Table of band gaps for crystals that contain gallium

We calculated the band gaps of 8 crystals that contain gallium with r2SCAN. The calculations were run in the unnamed plane-wave code, and the results are collected in the table below. The crystal structures were relaxed beforehand with PBE, a different method from the one used for the values here. The mean atomic mass listed here follows from the formula alone and is not an output of the calculations.

| crystal | mean atomic mass (u) | band gap (eV) |
|---|---|---|
| GaTlFe2Co4 (R-3m) | 78 | 0.0 |
| YGaIn2Sb4 (Pmm2) | 109 | 0.0 |
| Ga3Pd7 (C2/m) | 95 | 0.0 |
| Ga2InAs3 (Imm2) | 80 | 0.2 |
| GaAlSb2 (R3m) | 85 | 0.5 |
| Ga4GeS8 (C2/m) | 47 | 0.9 |
| AlGa3B2P6 (Cm) | 37 | 1.1 |
| AlGa3O6 (R3) | 33 | 3.7 |

Broadly, the mean atomic mass moves against the band gap: a larger band gap mostly goes with a lower mean atomic mass. One exception is GaAlSb2. Its band gap is larger than that of GaTlFe2Co4 (0.5 eV against 0.0 eV), yet its mean atomic mass is higher (85 u against 78 u).